# A table of crystals of space group P4/mbm with band gap, density and mean nearest-neighbour distance

The band gap, density and mean nearest-neighbour distance below are computed values. We got them with PBE in SIESTA 5.4.2, for 12 crystals of space group P4/mbm. Everything is calculated except the mean atomic mass. That one you read off the formula.

```
crystal	band gap (eV)	mean atomic mass (u)	density (g/cm³)	mean nearest-neighbour distance (Å)
RbBF4	6.17	28.71	3.868	1.813
RbScF4	6.11	34.40	3.317	2.190
SrTiO3	1.79	36.70	4.980	2.133
Rb3TiF7	3.05	39.75	3.638	2.252
SrZrO3	3.19	45.37	5.304	2.212
SrNbO3	0.00	45.70	5.662	2.177
SrSnO3	1.09	50.87	6.007	2.205
SrHfO3	3.64	62.82	7.463	2.200
Zr3Si2	0.00	65.97	5.819	2.659
La3Si2	0.00	94.58	5.562	2.924
La2CdPd2	0.00	120.61	7.976	2.951
La2Pd2Pb	0.00	139.57	8.956	2.982
```

The density runs from 3.317 g/cm³ for RbScF4 up to 8.956 g/cm³ for La2Pd2Pb. Put the mean atomic mass next to the density. Mostly, when one goes up, so does the other. But look at La3Si2 and SrSnO3. La3Si2 has the higher mean atomic mass, 94.58 u against 50.87 u. Yet its density is lower: 5.562 g/cm³ against 6.007 g/cm³. La3Si2 has heavier atoms than SrSnO3. Still, La3Si2 is the less dense one. That is because its atoms take up more room: 28.2 Å³ per atom against 14.1 Å³. The volume difference is the whole story here. In the series SrTiO3 4.980 g/cm³, SrZrO3 5.304 g/cm³, SrHfO3 7.463 g/cm³, only one element changes, going down the group. And the density climbs every step of the way.